The table below lists the minimum direct gap, electron affinity and ionisation energy of 8 films that contain gallium, all calculated with LDA in SIESTA 5.4.2. Before the calculations, all structures were relaxed with a different method, PBE.

| crystal | crystal structure | film | minimum direct gap (eV) | electron affinity (eV) | ionisation energy (eV) |
|---|---|---|---|---|---|
| Na2LiGaAs2(110) | Cmce | 9.2 Å | 0.83 | 3.5 | 4.1 |
| InGaZnO4(11-20) | R3m | 8.4 Å | 1.43 | 5.1 | 6.5 |
| Ga2InSbAs2(11-20) | P3m1 | 6.4 Å | 0.57 | 4.7 | 5.0 |
| GaAs(10-10) | wurtzite | 10.5 Å | 0.88 | 4.2 | 5.1 |
| CaGaGeH(11-20) | P3m1 | 8.3 Å | 0.74 | 3.6 | 4.2 |
| GaInSbAs(11-20) | R3m | 8.8 Å | 0.72 | 4.1 | 4.8 |
| GaIn2SbAs2(11-20) | P3m1 | 6.6 Å | 0.63 | 4.6 | 5.0 |
| Al2GaAsP2(11-20) | P3m1 | 3.9 Å | 2.10 | 3.8 | 5.8 |

The electron affinity is largest for InGaZnO4(11-20), at 5.1 eV, and smallest for Na2LiGaAs2(110), at 3.5 eV. Compare the ionisation energy with the electron affinity: where one is higher, the other is usually larger too.

A counterexample is found in Al2GaAsP2(11-20) and Ga2InSbAs2(11-20): 5.8 eV against 5.0 eV in ionisation energy, so Al2GaAsP2(11-20) has the higher ionisation energy, but 3.8 eV against 4.7 eV in electron affinity, so its electron affinity is smaller. Split the table into the 4 crystals that contain indium and the rest. The mean electron affinity is 4.6 eV in the first group and 3.8 eV in the second.